For 9 crystals of two elements, the table gives the formation energy and mean nearest-neighbour distance as calculated with SevenNet-0 in SevenNet 0.13.0. Mean atomic mass is fixed by the formula and is not a result of the calculations.

\begin{tabular}{lrrr}
\hline
crystal & mean atomic mass (u) & formation energy (eV/atom) & mean nearest-neighbour distance (Å) \\
\hline
TaPd (R-3m) & 144 & -0.124 & 2.864 \\
Ta5B6 (Cmmm) & 88 & -0.817 & 2.102 \\
CuIr (P-3m1) & 128 & 0.075 & 2.613 \\
ZrRh (CsCl type) & 97 & -0.744 & 2.863 \\
LaN (rock salt) & 76 & -1.382 & 2.653 \\
VAs (NiAs type) & 63 & -0.472 & 2.507 \\
FePt (CsCl type) & 125 & -0.113 & 2.651 \\
HfRu5 (F-43m) & 114 & -0.018 & 2.678 \\
NbP (I4\_1md) & 62 & -0.962 & 2.533 \\
\hline
\end{tabular}

CuIr tops the table in formation energy with 0.075 eV/atom, while LaN is at the bottom with −1.382 eV/atom. Formation energy and mean atomic mass mostly rise together: a higher formation energy usually means a higher mean atomic mass. VAs goes against this: its formation energy is higher than that of Ta5B6 (−0.472 eV/atom against −0.817 eV/atom), yet its mean atomic mass is lower (63 u against 88 u).